Below are PET-OMat-S results for 14 crystals of space group R3m. The calculations were run in UPET and give the bulk modulus, mean nearest-neighbour distance and Poisson's ratio of each crystal.

\begin{tabular}{lrrr}
\hline
crystal & bulk modulus (GPa) & mean nearest-neighbour distance (Å) & Poisson's ratio \\
\hline
Mo3N2 & 296.74 & 2.1553 & 0.395 \\
LiFe3Co3Ge4 & 137.78 & 2.4213 & 0.284 \\
CaFe4HgO8 & 123.19 & 2.0192 & 0.320 \\
Al2CoCu2 & 120.38 & 2.5007 & 0.322 \\
Al5CoNi & 107.41 & 2.5630 & 0.357 \\
CrAgS2 & 73.65 & 2.4149 & 0.331 \\
Ga3InBAs5 & 62.27 & 2.3920 & 0.263 \\
Ca4Si5Ge3 & 54.31 & 2.6726 & 0.195 \\
MgCd3HgS5 & 52.92 & 2.5408 & 0.351 \\
GaCdAsSe & 49.44 & 2.5398 & 0.287 \\
GaIn3SbAs3 & 47.34 & 2.6341 & 0.269 \\
In4Sb2PN & 44.74 & 2.5419 & 0.414 \\
Ga4In3Sb7 & 39.21 & 2.7379 & 0.270 \\
CuAgBr2 & 33.79 & 2.5254 & 0.405 \\
\hline
\end{tabular}

Crystals with a larger mean nearest-neighbour distance tend to have a lower bulk modulus. The trend is not strict. Ca4Si5Ge3 and CuAgBr2 run against this trend. Ca4Si5Ge3 has the larger mean nearest-neighbour distance (2.6726 Å against 2.5254 Å). Yet its bulk modulus is higher, at 54.31 GPa against 33.79 GPa. Al2CoCu2 and Ga3InBAs5 form another exception. The mean nearest-neighbour distance of Al2CoCu2 (2.5007 Å) is larger than that of Ga3InBAs5 (2.3920 Å). The bulk modulus of Al2CoCu2 (120.38 GPa) is, however, higher than that of Ga3InBAs5 (62.27 GPa). Of all crystals listed, Ga4In3Sb7 has the largest mean nearest-neighbour distance (2.7379 Å). CaFe4HgO8 has the smallest mean nearest-neighbour distance (2.0192 Å).